# Overview of oxygen vacancies with calculated defect formation energy and gap between filled and empty levels

The table lists the defect formation energy and gap between filled and empty levels of 14 oxygen vacancies, calculated with r2SCAN in GPAW 26.7.0.

```
crystal,crystal structure,defect,defect formation energy (eV),gap between filled and empty levels (eV)
Ta2O5,Pbam,"O vacancy (site 1 of 3), cell of 27 atoms",6.2,0.5
TiO2,P2_1/c,"O vacancy (3-fold site), cell of 23 atoms",0.0,0.1
KPH2SO3,Cm,"O vacancy (next to 1 H), cell of 31 atoms",3.5,5.3
TiSiO4,C2/m,"O vacancy (next to 3 Si), cell of 35 atoms",3.6,0.0
YScSi2O7,C2,"O vacancy (site 2 of 4), cell of 32 atoms",6.4,3.2
K3TaO8,I-42m,"O vacancy (5-fold site), cell of 23 atoms",-0.1,3.8
NaNO2,Imm2,"O vacancy, cell of 31 atoms",2.6,1.0
ZnN2O6,Pa-3,"O vacancy, cell of 35 atoms",1.3,3.3
GeSnO4,P2/c,"O vacancy (next to 1 Ge and 2 Sn), cell of 23 atoms",4.6,1.8
Ta3NbO10,Pm,"O vacancy (site 8 of 10), cell of 27 atoms",6.3,0.8
BPO4,I-4,"O vacancy, cell of 29 atoms",4.7,7.1
NaLaW2O8,I-4,"O vacancy (site 1 of 2), cell of 23 atoms",5.7,1.7
Al2O3,R3m,"O vacancy (site 3 of 3), cell of 34 atoms",1.9,4.0
SiGeSn2O8,C2,"O vacancy (site 3 of 4), cell of 23 atoms",3.6,3.3
```

We find no clear link between the gap between filled and empty levels and the defect formation energy in this set. The defects are neutral, and their energies refer to atoms exchanged with the pure elements.